10 point defects in crystals that contain scandium with their maximum atomic spin moment, maximum gap near the Fermi level and maximum shift of a host atom, calculated with PBEsol in VASP 6.6.1.

```
crystal     crystal structure                                      defect  max. spin moment of an atom (μB)  max. gap near the Fermi level (eV)  max. shift of a host atom (Å)
YScTa2O8                   P2            Y interstitial, cell of 25 atoms                               0.3                               1.933                            0.6
ScAlGaInO6                 R3                Ga vacancy, cell of 39 atoms                               0.4                               2.630                            0.4
Sc2GaInO6                  R3                Ga vacancy, cell of 39 atoms                               0.4                               3.178                            0.3
ScInN2                 Pmc2_1                In vacancy, cell of 31 atoms                               0.4                               1.254                            0.3
ScAl2Ga3N6                 Cm  Al vacancy (site 1 of 2), cell of 35 atoms                               0.5                               1.979                            0.3
La2YScO6                 Amm2           Sc interstitial, cell of 31 atoms                               0.4                               2.827                            0.2
LaLuSc2Se6               P3m1  Sc vacancy (site 2 of 2), cell of 29 atoms                               0.1                               0.788                            0.2
ScAl2In3N6               P3m1   N vacancy (site 6 of 6), cell of 35 atoms                               0.1                               1.413                            0.2
ScInCu2O4                R-3m         Cu-on-Sc antisite, cell of 32 atoms                               0.7                               0.215                            0.1
Sc2BiClO4              P4/mmm                Cl vacancy, cell of 31 atoms                               0.2                               1.341                            0.0
```

Between maximum gap near the Fermi level and maximum atomic spin moment there is no clear trend in these data.